# Survey of crystals of two elements with respect to density of states near the Fermi level, basal-plane product of resistivity and mean free path and c-axis Drude plasma energy

This section reports calculated density of states near the Fermi level, basal-plane product of resistivity and mean free path and c-axis Drude plasma energy for 14 crystals of two elements. All values were obtained with PBEsol as implemented in the unnamed plane-wave code.

```
crystal           DOS within 0.2 eV of the Fermi level (states/eV per atom)  basal-plane product of resistivity and mean free path (×10⁻¹⁶ Ω m²)  c-axis Drude plasma energy (eV)
Re2W3 (R-3m)                                                          0.703                                                                  5.5                            7.532
LiAg (WC type)                                                        0.326                                                                  8.5                            6.782
SnP (I4mm)                                                            0.247                                                                  9.0                            3.652
PtRu (WC type)                                                        1.362                                                                  5.2                            6.638
InAg5 (R32)                                                           0.272                                                                 11.5                            7.871
IrO2 (rutile)                                                         0.468                                                                 10.7                            3.265
W3Mo2 (R-3m)                                                          0.492                                                                  7.2                            7.922
TaN (wurtzite)                                                        0.210                                                                 32.6                            2.290
Al2Re (P6_3/mmc)                                                      0.330                                                                 15.0                            2.471
TiW2 (CdI2 type)                                                      1.034                                                                  6.4                            5.861
VS (WC type)                                                          0.717                                                                 11.1                            5.519
Na2Li (I4/mcm)                                                        0.491                                                                 15.1                            5.675
NiSb (NiAs type)                                                      0.521                                                                  9.4                            5.970
TiO (P-62m)                                                           0.152                                                                 45.9                            2.135
```

As a rule, the crystals whose density of states near the Fermi level is higher are those whose basal-plane product of resistivity and mean free path is smaller. The tendency is not without exceptions. The tendency does not hold for Na2Li and SnP: with 0.491 states/eV per atom the density of states near the Fermi level of Na2Li is higher than the 0.247 states/eV per atom of SnP, while the basal-plane product of resistivity and mean free path of Na2Li, 15.1 ×10⁻¹⁶ Ω m², is larger than that of SnP, 9.0 ×10⁻¹⁶ Ω m². The tendency likewise fails for VS relative to LiAg. With values of 0.717 states/eV per atom and 0.326 states/eV per atom, the density of states near the Fermi level of VS is higher, whereas its basal-plane product of resistivity and mean free path (11.1 ×10⁻¹⁶ Ω m²) is larger than that of LiAg (8.5 ×10⁻¹⁶ Ω m²). Of the crystals in the table, TiO has the largest basal-plane product of resistivity and mean free path at 45.9 ×10⁻¹⁶ Ω m², and PtRu the smallest at 5.2 ×10⁻¹⁶ Ω m².